Below are the band gap, minimum optical phonon frequency and maximum zone-centre phonon frequency without LO shift of 11 crystals that contain oxygen. The calculations used PBEsol as implemented in the unnamed code.

\begin{tabular}{lrrr}
\hline
crystal & band gap (eV) & min. optical phonon at Γ (cm⁻¹) & max. phonon at Γ, no LO shift (cm⁻¹) \\
\hline
HfSnO4 (P2\_1/c) & 2.6 & 83.53 & 758.5 \\
AlCuO2 (P6\_3/mmc) & 2.0 & 75.05 & 834.9 \\
Zr2Pb3O7 (I4/mmm) & 2.0 & -112.57 & 696.6 \\
Sc3AlO (Pm-3m) & 0.0 & 231.70 & 505.9 \\
Li2PdO2 (Immm) & 1.2 & 216.80 & 608.1 \\
Ba2BiSbO6 (R-3) & 1.9 & 19.60 & 656.2 \\
SnSiO4 (F-43m) & 3.0 & -120.52 & 1080.1 \\
Ba2HfTiO6 (P4mm) & 2.5 & 89.13 & 759.6 \\
CoO (P4\_2/mmc) & 0.0 & 199.66 & 620.6 \\
NbVO4 (Pmn2\_1) & 0.0 & 38.27 & 673.2 \\
Ba2ZrHfO6 (Fm-3m) & 3.4 & -56.15 & 805.7 \\
\hline
\end{tabular}

Averaged over the 3 crystals that contain hafnium, the band gap is 2.8 eV. For the rest it is 1.3 eV. There is a tendency for the maximum zone-centre phonon frequency without LO shift to be higher when the band gap is larger. HfSnO4 and AlCuO2 run counter to this tendency. The band gap of HfSnO4 (2.6 eV) exceeds that of AlCuO2 (2.0 eV), whereas the maximum zone-centre phonon frequency without LO shift of HfSnO4 (758.5 cm⁻¹) is lower than that of AlCuO2 (834.9 cm⁻¹). PBEsol usually gives band gaps that are smaller than the measured ones. In this table, imaginary frequencies carry a negative sign. Any such value indicates that the structure is not stable in its present form.